**A survey of minimum direct gaps in crystals that contain silver**

Listed below are 12 crystals that contain silver together with their minimum direct gaps, as calculated with HSE06@PBE in GPAW. These calculations start from structures previously relaxed with r2SCAN. It should be kept in mind that the mean atomic mass follows from the formula alone and is not a computed result.

<table>
<tr><th>crystal</th><th>mean atomic mass (u)</th><th>minimum direct gap (eV)</th></tr>
<tr><td>TlAgTe (Pnma)</td><td>146.6</td><td>1.20</td></tr>
<tr><td>YAg3Br6 (Fm-3m)</td><td>89.2</td><td>2.08</td></tr>
<tr><td>Ag3AsS3 (R3c)</td><td>70.7</td><td>2.44</td></tr>
<tr><td>Ag2S (Pn-3m)</td><td>82.6</td><td>2.66</td></tr>
<tr><td>LiAgGeS3 (P2_1)</td><td>47.3</td><td>2.89</td></tr>
<tr><td>NaAgSe (I4/mmm)</td><td>69.9</td><td>2.93</td></tr>
<tr><td>Ag3AsO3 (R3c)</td><td>63.8</td><td>3.12</td></tr>
<tr><td>La3AgSnS7 (P6_3)</td><td>72.3</td><td>3.30</td></tr>
<tr><td>Cs2TaAgS4 (Fddd)</td><td>85.4</td><td>3.83</td></tr>
<tr><td>Cs2InAgF6 (Fm-3m)</td><td>60.2</td><td>4.07</td></tr>
<tr><td>AgNbO3 (R3c)</td><td>49.8</td><td>4.10</td></tr>
<tr><td>AgNO3 (R3m)</td><td>34.0</td><td>4.17</td></tr>
</table>

In this set, no crystal exceeds AgNO3 in minimum direct gap (4.17 eV), and none falls below TlAgTe (1.20 eV). There is a general tendency for the minimum direct gap to be smaller where the mean atomic mass is higher.

A counterexample is provided by Cs2TaAgS4 and LiAgGeS3. With a mean atomic mass of 85.4 u, Cs2TaAgS4 lies above LiAgGeS3 at 47.3 u, but its minimum direct gap, at 3.83 eV, is larger than the 2.89 eV found for LiAgGeS3. A useful split is between the 3 crystals that contain oxygen and the others. The mean minimum direct gap is 3.80 eV for the former and 2.82 eV for the latter.

Calculations of this kind do not tell us whether all of these crystals can be made, and some of them exist only on paper.